# Density, formation energy and volume per atom for a set of crystals of space group P4/mcc

Calculated with MACE-MPA-0 in MACE 0.3.16, the density, formation energy and volume per atom of 17 crystals of space group P4/mcc are summarized in the following table. Only the mean atomic mass is derived from the formula, not from the calculations.

| crystal | density (g/cm³) | formation energy (eV/atom) | volume per atom (Å³) | mean atomic mass (u) |
|---|---|---|---|---|
| Sr2ZrTiO6 | 5.1 | -3.321 | 13.334 | 41 |
| Sr2TiSnO6 | 5.6 | -2.818 | 12.935 | 44 |
| Sr2GaSbO6 | 6.0 | -2.348 | 12.764 | 46 |
| Sr2NbRuO6 | 5.9 | -2.495 | 13.088 | 47 |
| La2AlGaO6 | 6.7 | -3.140 | 11.629 | 47 |
| Sr2RuSnO6 | 6.2 | -2.106 | 13.208 | 49 |
| Sr2TiIrO6 | 6.8 | -2.519 | 12.486 | 51 |
| Sr2ZrHfO6 | 6.3 | -3.471 | 14.183 | 54 |
| Sr2HfRuO6 | 6.9 | -2.722 | 13.337 | 55 |
| Sr2HfSnO6 | 6.8 | -2.964 | 13.805 | 57 |
| Sr2HfTaO6 | 7.7 | -3.267 | 13.657 | 63 |
| TaCl4 | 3.8 | -1.342 | 28.404 | 65 |
| NbRuPb2O6 | 8.8 | -1.651 | 13.278 | 70 |
| Nb4NiSi | 7.8 | -0.385 | 16.310 | 76 |
| Nb4CoSi | 7.9 | -0.378 | 16.155 | 76 |
| Nb4CoP | 8.1 | -0.469 | 15.794 | 77 |
| Nb4WSi | 9.3 | -0.130 | 17.437 | 97 |

Of all entries, Nb4WSi has the highest density (9.3 g/cm³) and TaCl4 the lowest (3.8 g/cm³). With few exceptions, the mean atomic mass is higher where the density is higher.

Exceptions do occur. La2AlGaO6 has a higher density than TaCl4 (6.7 g/cm³ against 3.8 g/cm³), yet its mean atomic mass is lower (47 u against 65 u). Despite heavier atoms, TaCl4 falls below La2AlGaO6 in density. Each atom of TaCl4 occupies 28.404 Å³, compared with 11.629 Å³ in La2AlGaO6, and since density is mean atomic mass over volume per atom, this larger volume decides the comparison. For the 3 entries that contain silicon, the mean density is 8.3 g/cm³, against 6.5 g/cm³ for the others.